For this exercise we calculated the band gap, mean nearest-neighbour distance and effective electron mass of 11 crystals that contain potassium with PBE+D3(BJ), using CP2K, and collected the results in the table. The column with the mean atomic mass comes straight from the formula, not from the calculations.

\begin{tabular}{lrrrr}
\hline
crystal & band gap (eV) & mean atomic mass (u) & mean nearest-neighbour distance (Å) & electron mass (mₑ) \\
\hline
K4AgAuBi2 (C2/m) & 1.097 & 109.90 & 3.1803 & 0.27 \\
K4Zn3CdO6 (P1) & 1.188 & 40.07 & 2.1750 & 0.24 \\
K2S (antifluorite) & 2.497 & 36.75 & 3.1903 & 0.36 \\
K3TeF (Pm-3m) & 2.520 & 52.78 & 2.8337 & 0.28 \\
K2BaS2 (P-3m1) & 2.746 & 55.93 & 3.1013 & 0.32 \\
K3LiI4 (Pm-3m) & 3.483 & 78.98 & 3.4082 & 0.38 \\
KLi3I4 (Pm-3m) & 3.723 & 70.94 & 3.1463 & 0.31 \\
CsK3F4 (Pm-3m) & 5.070 & 40.77 & 2.8036 & 0.53 \\
K2ClF (P4/mmm) & 5.104 & 33.16 & 2.9719 & 0.50 \\
Cs3KF4 (Pm-3m) & 5.113 & 64.23 & 2.9785 & 0.46 \\
K2ClF (Pma2) & 5.136 & 33.16 & 2.7601 & 0.51 \\
\hline
\end{tabular}

Crystals with a larger band gap mostly have a larger effective electron mass as well, although this is a tendency rather than a strict rule. The tendency does not hold for KLi3I4 and K2S. The band gap of KLi3I4 is larger, 3.723 eV against 2.497 eV, but its effective electron mass, 0.31 mₑ, is smaller than that of K2S, 0.36 mₑ. One more exception: the band gap is larger for Cs3KF4 (5.113 eV) than for CsK3F4 (5.070 eV), but the effective electron mass of Cs3KF4, 0.46 mₑ, is smaller than the 0.53 mₑ found for CsK3F4. If we take only the 5 crystals that contain fluorine, we find a mean effective electron mass of 0.46 mₑ, compared with 0.31 mₑ for all others. The effective electron mass ranges from 0.24 mₑ for K4Zn3CdO6 to 0.53 mₑ for CsK3F4.